## Calculated volume per atom, minimum optical phonon frequency, band gap and maximum zone-centre phonon frequency without LO shift of crystals of space group P4/m

Table 1 lists the volume per atom, minimum optical phonon frequency, band gap and maximum zone-centre phonon frequency without LO shift of 12 crystals of space group P4/m. I calculated all values with PBE in VASP 6.6.1.

\begin{tabular}{lrrrr}
\hline
crystal & volume per atom (Å³) & min. optical phonon at Γ (cm⁻¹) & band gap (eV) & max. phonon at Γ, no LO shift (cm⁻¹) \\
\hline
Li2TaPO6 & 9.7 & -526.6 & 1.84 & 928 \\
Li2TaAsO6 & 10.5 & -211.4 & 0.65 & 852 \\
Li2TaSbO6 & 11.5 & -183.9 & 1.64 & 838 \\
Li2TaNbO6 & 11.6 & -218.4 & 2.03 & 857 \\
Na2TaNbO6 & 12.2 & -150.8 & 1.93 & 867 \\
Sr2HfTiO6 & 13.1 & -264.7 & 2.38 & 771 \\
Sr2HfSnO6 & 13.9 & 54.4 & 3.24 & 743 \\
Na2CuSbI6 & 37.7 & -64.2 & 0.00 & 122 \\
LiAu2SbI6 & 38.5 & -82.2 & 0.19 & 329 \\
LiAg2SbI6 & 38.5 & -58.5 & 0.24 & 270 \\
Na2LiSbI6 & 39.9 & -70.4 & 0.23 & 158 \\
KNa2SbI6 & 47.4 & -68.2 & 0.28 & 235 \\
\hline
\end{tabular}

I observe a general tendency for the maximum zone-centre phonon frequency without LO shift to be higher in crystals whose band gap is larger, with some exceptions. This does not hold for Sr2HfSnO6 and Li2TaPO6. Although Sr2HfSnO6 has the larger band gap (3.24 eV against 1.84 eV), its maximum zone-centre phonon frequency without LO shift (743 cm⁻¹) is lower than that of Li2TaPO6 (928 cm⁻¹). The comparison of Sr2HfTiO6 with Li2TaAsO6 runs against the tendency too: the band gap is larger for Sr2HfTiO6 (2.38 eV) than for Li2TaAsO6 (0.65 eV), but the maximum zone-centre phonon frequency without LO shift of Sr2HfTiO6 (771 cm⁻¹) is lower than the 852 cm⁻¹ I calculate for Li2TaAsO6. The band gap ranges from 0.00 eV for Na2CuSbI6 to 3.24 eV for Sr2HfSnO6. Of the crystals in the table, 7 contain oxygen. Their band gap averages 1.96 eV, against 0.19 eV for all others. Along Li2TaPO6 1.84 eV, Li2TaAsO6 0.65 eV, Li2TaSbO6 1.64 eV, where one element descends its group, the band gap follows no single direction. The densities obtained with PBE are expected to be slightly below measured values, because PBE usually gives slightly larger volumes. In the phonon table, I list imaginary frequencies as negative numbers. Any negative entry therefore indicates that the structure is not stable in this form.